## Calculated formation energy and volume per atom for crystals that contain nitrogen

The table below covers 11 crystals that contain nitrogen. Its columns give the formation energy and volume per atom. None of these values was measured. They come from SevenNet-l3i5 calculations in SevenNet 0.13.0.

```
crystal,formation energy (eV/atom),volume per atom (Å³)
NbMo3N4 (Pm-3m),-0.31,10.466
ScGaN2 (C2/m),-0.99,10.771
Sc3AlN4 (C2/m),-1.70,10.863
Zr2VMo2N5 (R3m),-0.97,10.870
TaNO (P2_1/c),-1.94,10.911
Hf2TiCN2 (Imm2),-1.53,11.353
YAlGa2N4 (P-42m),-0.82,13.174
Y2ScInN4 (R-3m),-1.28,13.513
HfTiN (Pmn2_1),-1.30,13.925
Ta3Nb3C2N (P3),-0.66,14.057
Zr2Pb2N3F3 (Pmmm),-1.47,15.332
```

The highest formation energy belongs to NbMo3N4 (−0.31 eV/atom). The lowest formation energy belongs to TaNO (−1.94 eV/atom). Sort the crystals by the volume per atom, and the formation energy shows no clear pattern. Here is a pair with almost the same volume per atom: ScGaN2 at 10.771 Å³, Sc3AlN4 at 10.863 Å³. The formation energy tells them apart. It is −0.99 eV/atom for ScGaN2 and −1.70 eV/atom for Sc3AlN4.